This brief covers 6 films with (010) faces. Their electron affinity, band gap and ionisation energy were calculated with optB88-vdW, run in CP2K. Structures come from an earlier relaxation with PBE.

| crystal | crystal structure | film | electron affinity (eV) | band gap (eV) | ionisation energy (eV) |
|---|---|---|---|---|---|
| Sc5InN6(010) | C2/m | 14.5 Å | 3.4 | 0.6 | 3.94 |
| BaI2(010) | Pnma | 8.2 Å | 3.0 | 3.5 | 6.53 |
| Sc4AlInN6(010) | Pmmn | 14.2 Å | 3.1 | 0.5 | 3.63 |
| Pb6SeS5(010) | C2/m | 12.8 Å | 3.6 | 1.1 | 4.70 |
| InCuSeS(010) | Cc | 8.1 Å | 4.6 | 0.6 | 5.22 |
| Ta2O5(010) | Cmmm | 13.1 Å | 4.9 | 1.0 | 5.88 |

Where the ionisation energy is higher, the band gap is mostly larger too. Compare InCuSeS(010) with Pb6SeS5(010): the ionisation energy is 5.22 eV against 4.70 eV, so higher for InCuSeS(010), while the band gap of InCuSeS(010) is smaller, 0.6 eV against 1.1 eV. Values of ionisation energy range from 3.63 eV for Sc4AlInN6(010) to 6.53 eV for BaI2(010). Averaged over the 3 crystals that contain indium, the ionisation energy is 4.26 eV. The remaining crystals average 5.70 eV.